Calculated values only: net spin moment per atom and work function of 7 films with (101) faces, obtained with GPAW at the PBE level.

| crystal | crystal structure | film | net moment per atom (μB) | work function (eV) |
|---|---|---|---|---|
| BaMn2P2(101) | I4/mmm | 7.3 Å | 0.9 | 3.845 |
| FeNi2Pt(101) | – | 8 Å, Pt at the surface | 1.1 | 5.227 |
| FeNi2Ru(101) | – | 8 Å, Ru at the surface | 1.1 | 5.158 |
| CoPt(101) | P4/mmm | 8.7 Å | 1.1 | 5.165 |
| CrSb2(101) | I4/mcm | 4.3 Å | 1.3 | 3.987 |
| MnGa(101) | P4/mmm | 8.7 Å | 1.4 | 4.523 |
| FeNi(101) | P4/mmm | 16.5 Å | 1.7 | 4.904 |

At 1.7 μB, the net spin moment per atom of FeNi(101) is the largest in the set, while BaMn2P2(101) sits at the bottom with 0.9 μB. The work function and the net spin moment per atom do not follow each other in any clear way here.